Crystals with the cubic perovskite structure: calculated Young's modulus, lattice parameter a, density and band gap

Listed below are 9 crystals with the cubic perovskite structure with their Young's modulus, lattice parameter a, density and band gap, all calculated with SCAN in VASP.

```
crystal  Young's modulus (GPa)   a (Å)  density (g/cm³)  band gap (eV)
CsHgCl3                   33.1  5.3108              4.9            0.0
ZrSnO3                   207.4  4.1416              6.0            2.1
PbTiO3                   285.2  3.9331              8.3            2.0
PbZrO3                   220.8  4.1544              8.0            2.7
CsCuCl3                   60.4  4.9169              4.2            0.0
MgTiO3                   257.7  3.8098              3.6            2.3
SrZrO3                   246.0  4.1444              5.3            3.9
CsCaCl3                   42.0  5.3853              3.0            6.2
CsPbCl3                   29.3  5.6341              4.1            2.3
```

Across the table, lattice parameter a mostly falls as Young's modulus increases, so a higher Young's modulus tends to mean a smaller lattice parameter a. Consider PbTiO3 and MgTiO3. Although the Young's modulus of PbTiO3 is higher (285.2 GPa against 257.7 GPa), its lattice parameter a is larger: 3.9331 Å against 3.8098 Å. Values of Young's modulus range from 29.3 GPa for CsPbCl3 up to 285.2 GPa for PbTiO3. Splitting the table, the 4 crystals that contain chlorine average 41.2 GPa in Young's modulus, while the others average 243.4 GPa.